## Overview of density and mean nearest-neighbour distance in crystals of space group P4/nmm

For this table we calculated the density and mean nearest-neighbour distance of 18 crystals of space group P4/nmm, using LDA as implemented in Quantum ESPRESSO 7.5.

```
crystal    density (g/cm³)  mean nearest-neighbour distance (Å)
NaGaSi                3.38                                 2.71
NaMgSb                3.64                                 2.93
SrHBr                 4.69                                 2.68
NaFeAs                5.19                                 2.50
CaZnBeGe2             5.32                                 2.48
LaClO                 5.74                                 2.59
CrAg3ClO4             6.02                                 1.98
LaIO                  6.35                                 2.71
TiNbSe                7.05                                 2.62
BiClO                 8.13                                 2.54
TaSiGe               10.03                                 2.58
HfGeSe               10.24                                 2.69
HfGeTe               10.36                                 2.81
TaCrN                12.84                                 2.06
TaRuN                14.18                                 2.10
TaNi                 14.52                                 2.54
TaPt                 19.41                                 2.67
IrW                  21.29                                 2.68
```

The mean nearest-neighbour distance does not follow the density in any obvious pattern within this set. The highest density in this set belongs to IrW (21.29 g/cm³). The lowest belongs to NaGaSi (3.38 g/cm³). Of the crystals in the table, 5 contain tantalum. Their mean density is 14.20 g/cm³, while the rest average 7.49 g/cm³. The volumes come from LDA, which usually puts them slightly below measured values. Densities are therefore slightly too high.